Computed formation energy and density for a set of crystals of space group P3m1

For 7 crystals of space group P3m1, the formation energy and density given below were obtained from PBEsol calculations performed with VASP. Unlike the other columns, the mean atomic mass is determined by the formula alone and is not a result of the calculations.

| crystal | mean atomic mass (u) | formation energy (eV/atom) | density (g/cm³) |
|---|---|---|---|
| Hg3TeSe2 | 148 | -0.162 | 8.0 |
| LaTiO3 | 47 | -2.980 | 6.1 |
| Si11Sn | 36 | 0.066 | 2.8 |
| Cu2AsBr | 70 | -0.009 | 6.0 |
| Hf3Ta2 | 179 | 0.205 | 14.9 |
| Ta2W2MoN5 | 90 | -0.752 | 14.5 |
| HfTi3Nb2N6 | 49 | -1.699 | 8.1 |

There is a tendency for the density to increase along with the mean atomic mass: crystals with a higher mean atomic mass mostly have a higher density. Not all crystals follow this pattern. The mean atomic mass is higher for Hg3TeSe2 (148 u) than for Ta2W2MoN5 (90 u), whereas the density of Hg3TeSe2 (8.0 g/cm³) is lower than that of Ta2W2MoN5 (14.5 g/cm³).

Density equals the mean atomic mass divided by the volume per atom. For Hg3TeSe2, the heavier atoms are outweighed by a volume per atom of 30.9 Å³, compared with 10.3 Å³ for Ta2W2MoN5, and Hg3TeSe2 is therefore the less dense crystal. Among the crystals considered, Hf3Ta2 has the highest density (14.9 g/cm³) and Si11Sn the lowest (2.8 g/cm³).